## Maximum atomic spin moments in a set of crystals that contain copper

This table covers maximum atomic spin moments for 20 crystals that contain copper. The numbers come from calculations. They were run in the unnamed plane-wave code with r2SCAN. The crystal structures were relaxed beforehand with PBEsol. The mean atomic mass is not a calculated result. It follows from the formula.

```
crystal               mean atomic mass (u)  max. spin moment of an atom (μB)
CdCu2SnO4 (P-3m1)                       53                             0.190
Cu2Br3 (R-3c)                           73                             0.306
RbNaCuBr4 (I-4m2)                       70                             0.493
RbCuBr3 (Pbcn)                          78                             0.500
NiCu2Pt (F-43m)                         95                             0.644
CuSnF6 (P-1)                            37                             0.805
CeCuSn (P6_3/mmc)                      107                             0.933
CoCuAg4Sn2 (Pm)                         99                             1.534
In2Co3Cu3Bi2 (Pmm2)                    102                             1.554
AlCo2Cu (C2/c)                          52                             1.657
Co2CuAg3Sn2 (Amm2)                      93                             1.678
Co2CuAg (Cm)                            72                             1.933
Co3Ni4Cu (P2/m)                         59                             1.972
CoCu4Ru (P4/mmm)                        69                             2.015
Co2CuAg2Ir7 (Pm)                       145                             2.045
Sr3Fe2CuO6 (P4/mmm)                     45                             2.969
Fe3CoCuPd (Amm2)                        66                             3.038
FeCu2SnSe4 (I-42m)                      77                             3.184
Mg14FeCuO16 (P4/mmm)                    22                             3.692
MnGaCu2Te4 (I-4)                        95                             4.063
```

The top value of the maximum atomic spin moment belongs to MnGaCu2Te4: 4.063 μB. The bottom value belongs to CdCu2SnO4: 0.190 μB. There is no clear trend between the maximum atomic spin moment and the mean atomic mass. High and low values are mixed. A similar maximum atomic spin moment does not mean a similar mean atomic mass. CoCu4Ru has 2.015 μB and Co2CuAg2Ir7 has 2.045 μB. Yet their mean atomic mass values are 69 u and 145 u.